**Table of volume per atom and bulk modulus for crystals of space group Pm**

The table lists volume per atom and bulk modulus for 12 crystals of space group Pm, calculated with MACE-MPA-0 in MACE 0.3.16.

\begin{tabular}{lrr}
\hline
crystal & volume per atom (Å³) & bulk modulus (GPa) \\
\hline
HfTi2Co3SiGe2 & 14.037 & 178 \\
TiNiPdPtSi4 & 14.488 & 146 \\
Cd2Sn2SeS3 & 23.694 & 60 \\
Ni5Pd3Si8 & 13.121 & 157 \\
MnFe5Co2NiPt & 12.179 & 167 \\
Ti3IrSi4 & 14.277 & 142 \\
Co2PdPtSi3Ge & 13.697 & 169 \\
IrRu2MoO8 & 11.293 & 227 \\
ScAl2GaN4 & 11.827 & 158 \\
Hf3PtSi4 & 16.799 & 121 \\
Ga6Sb2AsP3 & 24.023 & 62 \\
Ta4CoNi3Si4 & 13.323 & 247 \\
\hline
\end{tabular}

Crystals with a higher bulk modulus tend to have a smaller volume per atom. An exception: HfTi2Co3SiGe2 has a higher bulk modulus than Ni5Pd3Si8 (178 GPa against 157 GPa), yet its volume per atom is larger (14.037 Å³ against 13.121 Å³). Of all entries, Ta4CoNi3Si4 reaches the highest bulk modulus, 247 GPa, while Cd2Sn2SeS3 has the lowest bulk modulus, 60 GPa.